# Computed net spin moment per atom and density of states near the Fermi level of crystals of three elements

For 12 crystals of three elements, net spin moment per atom and density of states near the Fermi level were calculated with PBE+D2 in Quantum ESPRESSO 7.5 and are tabulated below. Geometries come from an earlier relaxation with PBEsol. Unlike the other columns, the mean atomic mass is fixed by the formula alone.

\begin{tabular}{lrrrr}
\hline
crystal & structure & mean atomic mass (u) & net moment per atom (μB) & DOS within 0.2 eV of the Fermi level (states/eV per atom) \\
\hline
MgMnSb2 & P4/nmm & 80.7 & 0.0 & 0.522 \\
CaCo2P2 & I4/mmm & 44.0 & 0.2 & 0.566 \\
AlFe3C & Pm-3m & 41.3 & 0.6 & 0.907 \\
GaFe3C & Pm-3m & 49.9 & 0.6 & 0.832 \\
CoNi2Ru & R-3m & 69.3 & 0.7 & 1.338 \\
CoNi2Cu & R3m & 60.0 & 0.7 & 1.000 \\
ZnFe3C & Pm-3m & 49.0 & 0.8 & 0.692 \\
MnPd2As & Heusler & 85.7 & 1.1 & 0.371 \\
MnPd2Sb & Heusler & 97.4 & 1.1 & 0.421 \\
MnCuPd2 & Heusler & 82.8 & 1.1 & 0.256 \\
LiMnPd2 & Heusler & 68.7 & 1.1 & 0.284 \\
CaMn2Se3 & P-3m1 & 64.5 & 1.6 & 0.223 \\
\hline
\end{tabular}

CoNi2Ru has the highest density of states near the Fermi level (1.338 states/eV per atom), CaMn2Se3 the lowest (0.223 states/eV per atom). Crystals with a higher density of states near the Fermi level mostly have a smaller net spin moment per atom. CoNi2Ru and MgMnSb2 run against this trend. The density of states near the Fermi level of CoNi2Ru is higher (1.338 states/eV per atom against 0.522 states/eV per atom), but its net spin moment per atom is larger (0.7 μB against 0.0 μB). Crystals that contain manganese (6 in total) average 0.346 states/eV per atom in density of states near the Fermi level, the others 0.889 states/eV per atom.